Data for crystals of two elements: elastic constant C11, elastic constant C12 and transverse speed of sound

Values of elastic constant C11, elastic constant C12 and transverse speed of sound are given for 14 crystals of two elements. They were obtained from r2SCAN calculations run in the unnamed code.

```
crystal	structure	C11 (GPa)	C12 (GPa)	transverse speed of sound (km/s)
BaS	rock salt	98.47	17.62	2.47
LiLu	CsCl type	53.68	24.81	1.87
BaB6	Pm-3m	394.82	26.69	5.67
SiSn4	R-3m	88.34	31.56	2.33
GaSb	zinc blende	86.36	36.87	2.51
Nb3S4	P6_3/m	140.26	44.14	3.32
NiAs2	Pa-3	279.40	50.11	3.20
ZnS	P6_3mc	129.33	59.95	2.94
TiB	I4_1/amd	475.23	90.63	6.62
Nb3Si	Pm-3n	312.79	126.40	3.21
Ni3Pd	Cu3Au type	288.74	163.07	2.98
ThRu2	cubic Laves	189.44	179.15	0.82
TaN	WC type	680.88	213.08	4.14
ZrO2	P4_2/nmc	375.80	228.53	3.43
```

The transverse speed of sound is highest for TiB and lowest for ThRu2, at 6.62 km/s and 0.82 km/s respectively. Crystals with a higher elastic constant C11 tend to have a higher transverse speed of sound. An exception is ThRu2: its elastic constant C11 is higher than that of GaSb (189.44 GPa against 86.36 GPa), yet its transverse speed of sound is lower (0.82 km/s against 2.51 km/s).